## Table of minimum direct gaps: crystals that contain germanium

This table covers 15 crystals that contain germanium. Their minimum direct gaps come from vdW-DF-cx calculations run in SIESTA. The crystal structures were relaxed beforehand with rev-vdW-DF2. No calculation enters the mean atomic mass, which the formula alone fixes.

```
crystal            mean atomic mass (u)  minimum direct gap (eV)
Ga2Ge2O5 (P-3m1)                   40.5                    0.944
Sc2Ge2S5 (P-3m1)                   43.9                    0.935
MgGe2Sn3O6 (P4mm)                  51.8                    1.901
GeS (Pnma)                         52.3                    1.104
Ge2PBr (Pmn2_1)                    64.0                    1.172
Ge2SeS (Pmc2_1)                    64.1                    1.062
GeSnSeS (Pm)                       75.6                    0.848
ScGe2SbSe5 (P3m1)                  78.5                    0.726
GeSnSe2 (P2_1/m)                   87.3                    0.787
Ge2TeSe (P2_1/m)                   88.0                    0.304
Ge2TeSe (Pmc2_1)                   88.0                    0.439
ScGe2SbTe5 (P3m1)                 105.6                    0.380
Ge2Sb2Te5 (P-3m1)                 114.1                    0.226
GeBi2Sb2I2 (R-3m)                 141.1                    0.209
GeBi4Te7 (P-3m1)                  150.1                    0.433
```

- Crystals with a larger minimum direct gap mostly have a lower mean atomic mass.
- The tendency fails for Ge2PBr and Ga2Ge2O5. Although Ge2PBr has the larger minimum direct gap, 1.172 eV against 0.944 eV, its mean atomic mass of 64.0 u is higher than the 40.5 u of Ga2Ge2O5.
- MgGe2Sn3O6 has the largest minimum direct gap, 1.901 eV, while GeBi2Sb2I2 has the smallest, 0.209 eV.

Such calculations leave open whether all of these crystals can be made. A few exist only on paper.